## Results for the maximum zone-centre phonon frequency without LO shift, formation energy and mean nearest-neighbour distance of crystals of three elements

We calculated the maximum zone-centre phonon frequency without LO shift, formation energy and mean nearest-neighbour distance of 13 crystals of three elements with PET-OMat-S, using UPET, and collected the results in the table below. Unlike the other columns, the mean atomic mass was derived from the formula rather than calculated.

```
crystal            max. phonon at Γ, no LO shift (cm⁻¹)  formation energy (eV/atom)  mean atomic mass (u)  mean nearest-neighbour distance (Å)
MgIn2Si2 (P4mm)                                     359                       0.358                  62.0                                 2.71
NaHgBr2 (R-3m)                                      129                      -0.898                  95.8                                 3.07
TaMo5N6 (Cm)                                        598                      -0.541                  62.1                                 2.18
GaRu2Bi (P2_1)                                      229                       0.212                 120.2                                 2.60
GaFe2N3 (Imm2)                                      609                      -0.072                  37.2                                 1.86
CuAuCl2 (P3m1)                                      288                      -0.273                  82.9                                 2.30
CdPbSe2 (R-3m)                                      152                      -0.519                 119.4                                 2.94
In2NiPd (C2/m)                                      226                      -0.328                  98.7                                 2.69
TaNbAl6 (C2/m)                                      350                      -0.370                  54.5                                 2.73
TiAl2Ni (Pmn2_1)                                    400                      -0.437                  40.1                                 2.60
Al2NiRh (Heusler)                                   323                      -0.820                  53.9                                 2.56
NiAg2Ru (Heusler)                                   195                       0.638                  93.9                                 2.71
Al3GaNi4 (P4/mmm)                                   350                      -0.580                  48.2                                 2.50
```

The maximum zone-centre phonon frequency without LO shift ranged from 129 cm⁻¹ for NaHgBr2 to 609 cm⁻¹ for GaFe2N3. Across the table, the maximum zone-centre phonon frequency without LO shift mostly decreased where the mean atomic mass increased. The tendency did not hold for TaMo5N6 compared with Al3GaNi4: with a higher mean atomic mass (62.1 u against 48.2 u), TaMo5N6 had a higher maximum zone-centre phonon frequency without LO shift, 598 cm⁻¹ against 350 cm⁻¹.